The band gap and surface energy were calculated for 11 films that contain potassium. The method is LDA. The program is GPAW 26.7.0.

```
crystal	crystal structure	film	band gap (eV)	surface energy (J/m²)
K2Se(111)	antifluorite	8.6 Å	2.039	0.22
RbKRe4As4(010)	C2/m	7.9 Å	0.000	1.53
K2S(111)	antifluorite	16.6 Å	2.193	0.23
KNaH2(110)	P4/mmm	12.8 Å	2.354	0.16
KYAl8(010)	C2/m	4.3 Å	0.000	0.97
KScO2(11-20)	R-3m	7.9 Å	2.671	1.33
K3P(0001)	P6_3/mmc	4.9 Å	0.290	0.26
KNO3(010)	Pnma	10.6 Å	2.403	0.35
CsK4(010)	C2/m	14.7 Å	0.000	0.11
K2ICl(11-20)	R-3m	9.1 Å	3.642	0.27
K2NiAs2(100)	Cmcm	9.6 Å	0.000	0.42
```

The surface energy is highest for RbKRe4As4(010) (1.53 J/m²) and lowest for CsK4(010) (0.11 J/m²). No clear tendency connects the surface energy with the band gap in these crystals.